### Films that contain lead and their calculated ionisation energy, band gap and electron affinity

Each of the 6 films that contain lead in the table was calculated with r2SCAN in VASP, and the rows give the resulting ionisation energy, band gap and electron affinity. The structures used here had been relaxed beforehand with a different method, PBE.

```
crystal            crystal structure    film  ionisation energy (eV)  band gap (eV)  electron affinity (eV)
Pb2O3(010)                    P2_1/c   5.8 Å                    5.92            1.5                    4.42
Pb3TeSeS(11-20)                 P3m1   8.9 Å                    4.97            1.5                    3.49
PbTe(110)                  rock salt  18.6 Å                    4.97            1.1                    3.90
Pb2SeS(11-20)                   R-3m   8.6 Å                    4.87            1.5                    3.33
Sn2Pb3SeS4(11-20)                R3m   8.5 Å                    4.63            1.3                    3.31
PbS(001)                   rock salt  15.0 Å                    4.54            1.1                    3.42
```

In the ionisation energy column, the top value is found for Pb2O3(010) and the bottom value for PbS(001), 5.92 eV and 4.54 eV respectively. The ionisation energy and the electron affinity move mostly in the same direction: a higher ionisation energy usually goes with a larger electron affinity. Pb2SeS(11-20) and PbS(001) go against this tendency: Pb2SeS(11-20) has the higher ionisation energy (4.87 eV against 4.54 eV), yet its electron affinity is smaller, 3.33 eV against 3.42 eV.